This table collects the net spin moments per atom of 17 crystals of space group P4/mmm. The values come from LDA calculations carried out in Quantum ESPRESSO 7.5. The structures used here are those obtained by relaxation with PBE. The column of mean atomic mass derives from composition alone.

<table>
<tr><th>crystal</th><th>net moment per atom (μB)</th><th>mean atomic mass (u)</th></tr>
<tr><td>Ba2HfMnO6</td><td>0.30</td><td>60.4</td></tr>
<tr><td>TiAlCo2</td><td>0.00</td><td>48.2</td></tr>
<tr><td>Ni9PdPt2</td><td>0.61</td><td>85.4</td></tr>
<tr><td>Fe3Ni2</td><td>0.98</td><td>57.0</td></tr>
<tr><td>MnAl2Ni</td><td>0.52</td><td>41.9</td></tr>
<tr><td>MnFeNi6</td><td>1.21</td><td>57.9</td></tr>
<tr><td>Sr2NbRuO6</td><td>0.06</td><td>46.5</td></tr>
<tr><td>Mn2GaAu</td><td>0.00</td><td>94.1</td></tr>
<tr><td>GaNi6Ge</td><td>0.01</td><td>61.8</td></tr>
<tr><td>FeNi9Pt2</td><td>0.79</td><td>81.2</td></tr>
<tr><td>Ba2HfCrO6</td><td>0.20</td><td>60.1</td></tr>
<tr><td>Mn6Cd2CN</td><td>1.54</td><td>58.0</td></tr>
<tr><td>Sr2FeOsO6</td><td>0.48</td><td>51.7</td></tr>
<tr><td>Mn2InAu</td><td>0.00</td><td>105.4</td></tr>
<tr><td>Ba2NbRuO6</td><td>0.10</td><td>56.5</td></tr>
<tr><td>Sr2VPtO6</td><td>0.00</td><td>51.7</td></tr>
<tr><td>FeNiIr2</td><td>0.83</td><td>124.7</td></tr>
</table>

With almost equal mean atomic masses, 57.0 u for Fe3Ni2 and 56.5 u for Ba2NbRuO6, the two crystals still differ markedly in net spin moment per atom: 0.98 μB against 0.10 μB. The data give no clear trend of net spin moment per atom with mean atomic mass. The 5 crystals that contain iron have a mean net spin moment per atom of 0.86 μB, against 0.28 μB for the others.